**Band gaps of crystals of space group I-42d that contain arsenic**

We ran LAK calculations in VASP 6.6.1 for 8 crystals of space group I-42d that contain arsenic. The table shows the resulting band gaps. Structure relaxation was a separate step. It used another method, PBEsol. No calculation is needed for the mean atomic mass. The formula gives it.

```json
[
  {"crystal": "Ga2AsP", "band gap (eV)": 2.059, "mean atomic mass (u)": 61.3},
  {"crystal": "SnPbAs2", "band gap (eV)": 0.168, "mean atomic mass (u)": 118.9},
  {"crystal": "MgGeAs2", "band gap (eV)": 1.549, "mean atomic mass (u)": 61.7},
  {"crystal": "MgSnAs2", "band gap (eV)": 1.354, "mean atomic mass (u)": 73.2},
  {"crystal": "GeSnAs2", "band gap (eV)": 0.000, "mean atomic mass (u)": 85.3},
  {"crystal": "In2AsP", "band gap (eV)": 1.109, "mean atomic mass (u)": 83.9},
  {"crystal": "CdSnAs2", "band gap (eV)": 0.332, "mean atomic mass (u)": 95.2},
  {"crystal": "MgSiAs2", "band gap (eV)": 1.760, "mean atomic mass (u)": 50.6}
]
```

Of all crystals in the table, Ga2AsP has the largest band gap (2.059 eV). GeSnAs2 has the smallest band gap (0.000 eV). Compare the band gap and mean atomic mass columns. Mostly, where the band gap is larger, the mean atomic mass is lower.

The trend is not strict. For Ga2AsP the band gap is 2.059 eV, for MgSiAs2 it is 1.760 eV. So Ga2AsP has the larger band gap. But the mean atomic mass of Ga2AsP (61.3 u) is higher than that of MgSiAs2 (50.6 u). Going down a group gives this series: MgSiAs2 1.760 eV, MgGeAs2 1.549 eV, MgSnAs2 1.354 eV. The band gap drops with every step. Split the table into two groups. The 4 crystals that contain tin have a mean band gap of 0.464 eV. The rest have a mean of 1.619 eV.